**Debye temperature and volume per atom of crystals of space group Aem2**

Below are 9 crystals of space group Aem2 with their Debye temperature and volume per atom, all computed with PET-OMat-S using UPET 0.3.1. Whether each of these crystals can actually be made is not settled by such calculations, and some are purely hypothetical.

| crystal | elastic Debye temperature (K) | volume per atom (Å³) |
|---|---|---|
| CoNiB | 584.37 | 8.68 |
| ScAl2InN4 | 584.66 | 12.80 |
| VMoSi2Ge2 | 581.45 | 14.17 |
| Hf3TaSiGe | 352.32 | 18.36 |
| ZrZnCu2Se4 | 178.31 | 23.72 |
| GaCuSiSe4 | 240.84 | 24.14 |
| ZnIn2S4 | 244.02 | 24.95 |
| In2CuAgSe4 | 189.55 | 27.27 |
| MgCdHg2Te3S | 155.36 | 33.28 |

MgCdHg2Te3S has the largest volume per atom in the table (33.28 Å³), and CoNiB has the smallest volume per atom (8.68 Å³). A higher Debye temperature generally goes with a smaller volume per atom here, though not in every case. An exception: ZnIn2S4 has a higher Debye temperature than ZrZnCu2Se4 (244.02 K against 178.31 K), yet its volume per atom is larger (24.95 Å³ against 23.72 Å³).